Density, volume per atom and formation energy of crystals that contain nickel

We calculate the density, volume per atom and formation energy of 17 crystals that contain nickel with LDA, running CP2K, and collect the results in this table. The calculations do not produce the mean atomic mass. We compute it from the formula.

```
crystal     structure  density (g/cm³)  volume per atom (Å³)  formation energy (eV/atom)  mean atomic mass (u)
TiCdNiTe4         R3m            7.329                  23.6                      -0.240                104.20
NiTe2            Pa-3            8.313                  20.9                      -0.118                104.63
CoNiSn4          R-3m            8.732                  18.8                      -0.061                 98.74
NiCuSb2         P-3m1            8.623                  17.6                      -0.099                 91.44
MnNiSeS        Pmc2_1            5.652                  16.5                      -0.389                 56.17
FeNi2Se4       spinel            7.100                  16.3                      -0.252                 69.87
CoNi3Ge8       P4/mmm            7.771                  14.5                      -0.137                 68.00
CoNiSi2Ge2       R-3m            6.622                  13.3                      -0.297                 53.18
CoNiSi2Ge2        R3m            6.623                  13.3                      -0.294                 53.18
Ga3Ni2          P-3m1            8.249                  13.1                      -0.451                 65.31
CoNiMo2          Pmmm           10.406                  12.3                       0.009                 77.38
TiNiSi2        Pmn2_1            5.479                  12.3                      -0.589                 40.68
Co2Ni2AsP3       Pmm2            6.975                  12.0                      -0.467                 50.39
CoNi3Si3Ge         Pm            6.963                  11.7                      -0.489                 48.99
ZnNiCu2        P4/mmm            9.377                  11.1                      -0.142                 62.79
Ni7Si4          P-6m2            7.298                  10.8                      -0.518                 47.56
VNi2             Immm            8.755                  10.6                      -0.280                 56.11
```

The data show a tendency for the mean atomic mass to follow the volume per atom, so crystals with a larger volume per atom mostly show a higher mean atomic mass. TiNiSi2 and VNi2 run against this tendency: TiNiSi2 has the larger volume per atom (12.3 Å³ against 10.6 Å³), yet its mean atomic mass is lower (40.68 u against 56.11 u). The table's largest volume per atom belongs to TiCdNiTe4 (23.6 Å³), its smallest to VNi2 (10.6 Å³). For the 5 crystals that contain silicon, the volume per atom averages 12.3 Å³, compared with 15.6 Å³ for the rest.